Computed outward shift of the neighbours and defect formation energy in point defects in crystals that contain aluminium

Calculations with MACE-MPA-0+D3(BJ) in MACE give the outward shift of the neighbours and defect formation energy of the 7 point defects in crystals that contain aluminium listed here.

```
crystal	crystal structure	defect	mean outward shift of neighbours (Å)	defect formation energy (eV)
Al2O3	R-3	Al vacancy (site 1 of 3), cell of 69 atoms	0.2	2.9
Al2Ga4AsP5	Pmm2	P vacancy (site 1 of 5), cell of 47 atoms	-0.4	2.7
Al3In2SbAs4	R3m	In vacancy (next to 3 As and 1 Sb), cell of 29 atoms	-0.4	2.0
Al2GaAsP2	P3m1	Ga-on-As antisite, cell of 24 atoms	0.0	1.7
Al2Ru	I4/mmm	Ru vacancy, cell of 26 atoms	0.0	0.9
ScAlO3	R3c	Sc-on-Al antisite, cell of 40 atoms	0.1	-0.6
AlGa2InO6	R3	Al-on-In antisite, cell of 40 atoms	-0.2	-3.3
```

There is no obvious connection here between the outward shift of the neighbours and the defect formation energy.

The energies assume neutral defects and take the pure elements as the source and sink of the exchanged atoms.